Results: minimum direct gap and ionisation energy of films with (010) faces that contain oxygen

Listed below are 17 films with (010) faces that contain oxygen and their minimum direct gap and ionisation energy, each computed in SIESTA with PBEsol. Prior to these calculations, the structures had been relaxed using PBE.

```
crystal         crystal structure    film  minimum direct gap (eV)  ionisation energy (eV)
YTaO4(010)                   P2/c   5.5 Å                    4.563                   7.493
ZrHfO4(010)                    Pc  10.1 Å                    3.363                   6.888
TiO2(010)                    Pbca   4.6 Å                    3.356                   7.972
Sc2TiSiO7(010)                 Cm   4.4 Å                    3.128                   5.137
Li2ZrO3(010)                 C2/c   9.1 Å                    3.077                   5.416
Si2N2O(010)                Cmc2_1  11.1 Å                    3.072                   6.606
Sr2ZnWO6(010)              P2_1/c   5.7 Å                    3.007                   4.854
SiGeO4(010)                P2_1/c   4.4 Å                    2.998                   8.610
TaNbO5(010)                    Cm   5.8 Å                    2.406                   6.072
Ba2LaTaO6(010)               C2/m   9.2 Å                    2.317                   4.737
Ba2LaNbO6(010)               C2/m   9.2 Å                    2.279                   4.773
Ta2O5(010)                   Pmmn  13.1 Å                    1.911                   5.511
HfSiO4(010)                  Cmmm  13.1 Å                    1.479                   7.190
GeSnO4(010)                P2_1/c   9.4 Å                    1.275                   7.836
HfSnO4(010)                  Cmmm  10.4 Å                    1.073                   6.878
Mg3CdO4(010)                 C2/m   6.2 Å                    0.929                   4.484
In2O3(010)                   Pbcn   5.6 Å                    0.552                   6.194
```

Of the crystals listed, SiGeO4(010) has the highest ionisation energy, 8.610 eV, and Mg3CdO4(010) has the lowest ionisation energy, 4.484 eV. No clear relation between ionisation energy and minimum direct gap is apparent in this table. TiO2(010) and GeSnO4(010) have nearly the same ionisation energy (7.972 eV and 7.836 eV) but clearly different minimum direct gaps (3.356 eV and 1.275 eV).